# Elastic constant C13, elastic constant C11 and elastic constant C44 of crystals of four elements

Here are 12 crystals of four elements. For each I give the elastic constant C13, elastic constant C11 and elastic constant C44 as I calculated them at the LDA level with VASP.

```
crystal	structure	C13 (GPa)	C11 (GPa)	C44 (GPa)
CrWMo2N4	P-3m1	242.1	688.3	244.25
HfMoCN	P3m1	135.1	552.8	160.23
ScAlGaN3	P3m1	104.2	495.7	127.81
CoNiSiGe	P4mm	138.2	213.9	115.42
Al5Ni2Cu2Pt	P3m1	92.3	237.7	68.56
Ni2PdPtSi2	P3m1	149.5	315.5	57.64
Al4Sb2AsP	I-4	51.9	100.9	47.05
MgZn2CdO4	P-4m2	132.1	205.3	46.46
Al2GaInP4	P3m1	43.2	145.9	34.48
Mg2CdHg2Se5	I-4m2	48.5	81.6	22.58
YInAg2S4	I-4	65.5	71.2	10.58
Cs2SnPbI6	P4/m	12.0	26.1	4.57
```

The elastic constant C13 ranges from 12.0 GPa for Cs2SnPbI6 up to 242.1 GPa for CrWMo2N4. Where the elastic constant C13 is higher, the elastic constant C11 is mostly higher as well. One case that goes against this is CoNiSiGe and ScAlGaN3: CoNiSiGe has the higher elastic constant C13 of the two (138.2 GPa against 104.2 GPa), yet its elastic constant C11 of 213.9 GPa is lower than the 495.7 GPa of ScAlGaN3.